The 9 films with (11-20) faces in the table below were treated with PET-OMAD-S in UPET, and their calculated surface energy and mean nearest-neighbour distance are listed.

| crystal | crystal structure | film | surface energy (J/m²) | mean nearest-neighbour distance (Å) |
|---|---|---|---|---|
| Ba2TlPCl2(11-20) | P-6m2 | 4.4 Å | 0.31 | 2.97 |
| CuAuSn2(11-20) | P312 | 11.0 Å | 0.75 | 2.64 |
| ScTlS2(11-20) | P6_3/mmc | 9.5 Å | 0.62 | 2.61 |
| TiTaC2(11-20) | R-3m | 7.7 Å | 3.85 | 2.10 |
| LiNbO3(11-20) | R3c | 7.6 Å | 1.20 | 1.87 |
| Ga3SbAsP(11-20) | P3m1 | 4.1 Å | 0.50 | 2.39 |
| ZnHgO2(11-20) | P3m1 | 3.4 Å | 0.34 | 1.91 |
| GeSnPbC(11-20) | P3m1 | 6.1 Å | 0.02 | 2.20 |
| SrCuSb(11-20) | P6_3/mmc | 6.7 Å | 0.88 | 2.74 |

Ba2TlPCl2(11-20) shows the largest mean nearest-neighbour distance (2.97 Å) and LiNbO3(11-20) the smallest (1.87 Å). The data show no consistent trend linking the surface energy to the mean nearest-neighbour distance.